Using MACE 0.3.16 and MACE-MPA-0, I worked out the density, formation energy and volume per atom of 9 crystals of four elements. The results are gathered in the table. These calculations do not show which of the crystals can be made in practice. Some of them exist only on paper.

```
crystal       structure  density (g/cm³)  formation energy (eV/atom)  volume per atom (Å³)
Ta3Nb3Co4Cu2     I4/mmm           11.318                      -0.035                14.481
La2Al4Ag3Au3       Amm2            8.886                      -0.516                20.248
TaNbTl6Se8        P-43m            7.108                      -0.599                31.127
MgHg3SO3           P3m1            7.535                      -0.654                19.453
BaAl2RuO6           R32            5.605                      -2.080                11.505
ScTaAl2O7          Cmmm            5.369                      -2.882                11.017
Ba2Ti3PbO9       P4/mmm            6.586                      -2.959                12.933
TiNbAlO6         P4_2nm            4.565                      -2.984                10.659
BaZrAl2O6         I-42m            5.635                      -3.003                11.154
```

Crystals with a higher density mostly turn out to have a larger volume per atom as well. The tendency does not hold for Ta3Nb3Co4Cu2 compared with TaNbTl6Se8. Although the density of Ta3Nb3Co4Cu2 is higher (11.318 g/cm³ against 7.108 g/cm³), its volume per atom, 14.481 Å³, is smaller than the 31.127 Å³ of TaNbTl6Se8. The rule I rely on here is simple. Divide the mean atomic mass, in u, by the volume per atom, in Å³, and multiply by 1.6605 to get the density in g/cm³. Ta3Nb3Co4Cu2 has the highest density here (11.318 g/cm³), while TiNbAlO6 sits at the other end with 4.565 g/cm³.